I calculated the band gaps of 15 crystals that contain oxygen with WC, using FLEUR, and put the results in the table below. For the structures I used r2SCAN relaxations done in advance, with a different method from the one used here. The mean atomic mass in the table is taken from the formula and is not a calculation result.

```
crystal            structure  mean atomic mass (u)  band gap (eV)
Ba3Zr2O7              I4/mmm                 58.87            3.1
HfTa3O8                 C2/m                 70.78            0.0
IrO2                  rutile                 74.74            0.0
Y3NbO7                  Cmmm                 42.87            2.8
Ba2SrHf3O9            P4/mmm                 69.45            3.6
HfO2                P4_2/nmc                 70.16            4.6
Hf2InCuO6                 R3                 63.13            1.0
SrPbO3                I4/mcm                 68.56            0.2
Mg6ZnCdO8               P2/m                 28.23            2.7
SrO                rock salt                 51.81            3.2
Ba2TiSnO6             P4/mmm                 53.72            2.4
NaRhO2                  R-3m                 39.47            1.2
Sr2ZnWO6                I4/m                 52.05            3.0
Ru3WO8                  P2/m                 51.25            0.0
BaTiO3      cubic perovskite                 46.64            1.8
```

As far as I can tell, the band gap doesn't follow the mean atomic mass here, in either direction. HfTa3O8 and Ba2SrHf3O9 have nearly the same mean atomic mass (70.78 u and 69.45 u), but their band gap differs clearly: 0.0 eV against 3.6 eV. These results don't settle whether each crystal can be made, and some of them are purely hypothetical.